This table holds minimum direct gap, refractive index, static permittivity and birefringence for 10 crystals that contain hydrogen. The values come from r2SCAN calculations run in the unnamed plane-wave code.

```json
[
  {"crystal": "H4NF", "structure": "P6_3mc", "minimum direct gap (eV)": 6.8, "long-wavelength refractive index": 1.3, "static relative permittivity": 4.1, "birefringence, extraordinary less ordinary index": 0.001},
  {"crystal": "LiH2N", "structure": "I-4", "minimum direct gap (eV)": 4.1, "long-wavelength refractive index": 1.6, "static relative permittivity": 6.3, "birefringence, extraordinary less ordinary index": 0.013},
  {"crystal": "KH", "structure": "rock salt", "minimum direct gap (eV)": 3.9, "long-wavelength refractive index": 1.6, "static relative permittivity": 7.1, "birefringence, extraordinary less ordinary index": 0.000},
  {"crystal": "K2MgH4", "structure": "I4/mmm", "minimum direct gap (eV)": 4.4, "long-wavelength refractive index": 1.7, "static relative permittivity": 7.2, "birefringence, extraordinary less ordinary index": -0.025},
  {"crystal": "RbH", "structure": "rock salt", "minimum direct gap (eV)": 3.3, "long-wavelength refractive index": 1.6, "static relative permittivity": 7.5, "birefringence, extraordinary less ordinary index": 0.000},
  {"crystal": "NaH", "structure": "rock salt", "minimum direct gap (eV)": 5.3, "long-wavelength refractive index": 1.7, "static relative permittivity": 8.6, "birefringence, extraordinary less ordinary index": 0.000},
  {"crystal": "MgH2", "structure": "rutile", "minimum direct gap (eV)": 5.3, "long-wavelength refractive index": 1.9, "static relative permittivity": 9.3, "birefringence, extraordinary less ordinary index": 0.008},
  {"crystal": "Ca2H3NO6", "structure": "P-62m", "minimum direct gap (eV)": 3.9, "long-wavelength refractive index": 1.7, "static relative permittivity": 9.5, "birefringence, extraordinary less ordinary index": -0.104},
  {"crystal": "Li4HN", "structure": "I4_1/a", "minimum direct gap (eV)": 2.9, "long-wavelength refractive index": 2.1, "static relative permittivity": 10.9, "birefringence, extraordinary less ordinary index": -0.134},
  {"crystal": "MgH2", "structure": "Pa-3", "minimum direct gap (eV)": 3.9, "long-wavelength refractive index": 2.0, "static relative permittivity": 22.1, "birefringence, extraordinary less ordinary index": 0.000}
]
```

Li4HN tops the table in refractive index with 2.1, while H4NF comes last with 1.3. Crystals with a higher refractive index mostly have a higher static permittivity as well. Compare K2MgH4 with RbH. With 1.7, K2MgH4 has a higher refractive index than RbH (1.6), and still its static permittivity of 7.2 is lower than that of RbH, which is 7.5. Averaged over the 3 crystals that contain magnesium, the refractive index is 1.9, against 1.7 for the rest.